**Crystals that contain nitrogen: effective electron mass, effective hole mass and minimum direct gap**

The 12 crystals that contain nitrogen in the table below are compared by their effective electron mass, effective hole mass and minimum direct gap, which were computed with PySCF 2.15.1 at the PBE level. These calculations start from crystal structures which had been relaxed with PBEsol beforehand.

| crystal | electron mass (mₑ) | hole mass (mₑ) | minimum direct gap (eV) |
|---|---|---|---|
| Ca3AsN (Pm-3m) | 0.2 | 0.2 | 0.632 |
| Sc2AlInN4 (P4/mmm) | 0.3 | 0.3 | 0.843 |
| GaN (zinc blende) | 0.2 | 0.4 | 1.737 |
| InBN2 (P3m1) | 0.2 | 0.4 | 0.890 |
| YScAlN3 (P3m1) | 0.3 | 0.4 | 1.460 |
| Sc5InN6 (P2/m) | 0.3 | 0.4 | 0.513 |
| Li2ZrN2 (P-3m1) | 0.7 | 0.5 | 2.397 |
| BN (zinc blende) | 0.4 | 0.5 | 8.830 |
| BN (wurtzite) | 0.4 | 0.7 | 8.313 |
| ScAlGaN3 (P3m1) | 0.5 | 0.7 | 2.052 |
| InB3N4 (P-43m) | 0.9 | 1.0 | 3.472 |
| ScB3N4 (P-43m) | 0.5 | 1.6 | 3.576 |

Crystals with a larger minimum direct gap tend to have a larger effective hole mass as well, although this is a general tendency and not a strict rule. Not all crystals fit this pattern, as the case of BN (zinc blende) and InB3N4 shows: the minimum direct gap of BN (zinc blende) is larger (8.830 eV against 3.472 eV), while its effective hole mass is smaller (0.5 mₑ against 1.0 mₑ).

This is not the only exception, as the values for Sc2AlInN4 and Sc5InN6 show too: at 0.843 eV, the minimum direct gap of Sc2AlInN4 is larger than the 0.513 eV of Sc5InN6, but the effective hole mass of Sc2AlInN4, 0.3 mₑ, is smaller than the 0.4 mₑ of Sc5InN6. If the table is split into the 5 crystals that contain boron and the others, the mean minimum direct gap is 5.016 eV for the first group and 1.376 eV for the second. Of all the crystals in the table, BN (zinc blende) has the largest minimum direct gap at 8.830 eV, while Sc5InN6 has the smallest minimum direct gap at 0.513 eV.